The table below lists the mean nearest-neighbour distance, effective hole mass and effective electron mass of 12 sheets that contain selenium, all calculated with rev-vdW-DF2 in VASP.

```
crystal,form,mean nearest-neighbour distance (Å),hole mass (mₑ),electron mass (mₑ)
PdPtSe2S2,single layer,2.3045,0.9,0.829
Ga2SeS,3 layers,2.4164,3.1,0.173
Ga4TeSeS2,single layer,2.4458,0.2,0.190
AlSe,4 layers,2.4736,0.9,0.394
W4Se7S,2 layers,2.5001,1.3,0.639
HfSn2SeS5,single layer,2.5734,0.4,0.544
GaInSe2,2 layers,2.5812,2.3,0.141
PtSnSe4,2 layers,2.5895,0.4,0.492
HfSe2,2 layers,2.6742,0.2,0.334
HgSnSe2,single layer,2.7012,0.1,0.127
PbSe,single layer,2.8069,0.1,0.122
Sn2TeSe,2 layers,2.8355,0.1,0.121
```

Looking at mean nearest-neighbour distance alone, Sn2TeSe leads with 2.8355 Å, and PdPtSe2S2 trails with 2.3045 Å. Where the mean nearest-neighbour distance is larger, the effective hole mass is mostly smaller. GaInSe2 and Ga4TeSeS2 go against this tendency. GaInSe2 has the larger mean nearest-neighbour distance (2.5812 Å against 2.4458 Å), yet its effective hole mass is larger than that of Ga4TeSeS2: 2.3 mₑ compared with 0.2 mₑ. With a mean nearest-neighbour distance of 2.5734 Å against 2.5812 Å, HfSn2SeS5 and GaInSe2 are close in that respect. Their effective hole masses are not, at 0.4 mₑ and 2.3 mₑ.